### Minimum direct gap, effective electron mass and effective hole mass of crystals of three elements

All values below are calculated results, not measurements: minimum direct gap, effective electron mass and effective hole mass of 9 crystals of three elements, obtained with WC using FLEUR MaX-R8.1. Before these calculations, all crystal structures were relaxed with PBE.

| crystal | minimum direct gap (eV) | electron mass (mₑ) | hole mass (mₑ) |
|---|---|---|---|
| PbClF (P4/nmm) | 3.32 | 0.453 | 1.5 |
| Na2HCl (P4/mbm) | 3.24 | 0.454 | 1.1 |
| ZnGeN2 (R-3m) | 0.88 | 0.455 | 0.6 |
| PbZrO3 (I4/mcm) | 2.23 | 0.305 | 0.8 |
| Zn4CdS5 (R3m) | 1.35 | 0.147 | 0.5 |
| ZrCoBi (half-Heusler) | 1.67 | 1.700 | 1.2 |
| Tl3Br2Cl (P-6m2) | 2.01 | 0.280 | 0.4 |
| Zn5Se3S2 (I-4m2) | 1.24 | 0.107 | 0.3 |
| MgZnO2 (P-4m2) | 1.80 | 0.252 | 0.8 |

- The largest effective electron mass in the table belongs to ZrCoBi (1.700 mₑ), the smallest to Zn5Se3S2 (0.107 mₑ).
- Sorting by effective hole mass roughly sorts by effective electron mass as well, with a larger effective hole mass usually meaning a larger effective electron mass.
- PbClF goes against this: its effective hole mass is larger than that of ZnGeN2 (1.5 mₑ against 0.6 mₑ), yet its effective electron mass is smaller (0.453 mₑ against 0.455 mₑ).